**Calculated band gaps for crystals of space group P-4m2**

Using FLEUR MaX-R8.1 with LDA (VWN), we obtained the band gaps of 9 crystals of space group P-4m2, listed in the table below. All crystals entered the calculations in structures previously relaxed with PBE. No calculation was needed for the mean atomic mass, which follows from the formula. With LDA (VWN), calculated band gaps usually fall below measured values.

```
crystal       band gap (eV)  mean atomic mass (u)
GaAlP2                1.486                 39.66
Zn2SeS                1.230                 60.45
GaAlAs2               0.647                 61.64
ScZnTlC2              0.000                 67.75
Sc2In2CdHgC4          0.159                 68.06
ZnCdSe2               0.430                 83.93
Ga2SbAs               0.000                 84.03
GaAlSb2               0.169                 85.06
FeNi3Pd3Pt            0.000                 93.28
```

The mean atomic mass and the band gap tend to move in opposite directions. Where the mean atomic mass is higher, the band gap is mostly smaller. An exception appears between GaAlSb2 (mean atomic mass 85.06 u, band gap 0.169 eV) and ScZnTlC2 (mean atomic mass 67.75 u, band gap 0.000 eV). The mean atomic mass is higher for GaAlSb2, but its band gap is larger. Going down the group in the series GaAlP2 1.486 eV, GaAlAs2 0.647 eV, GaAlSb2 0.169 eV, the band gap decreases at every step.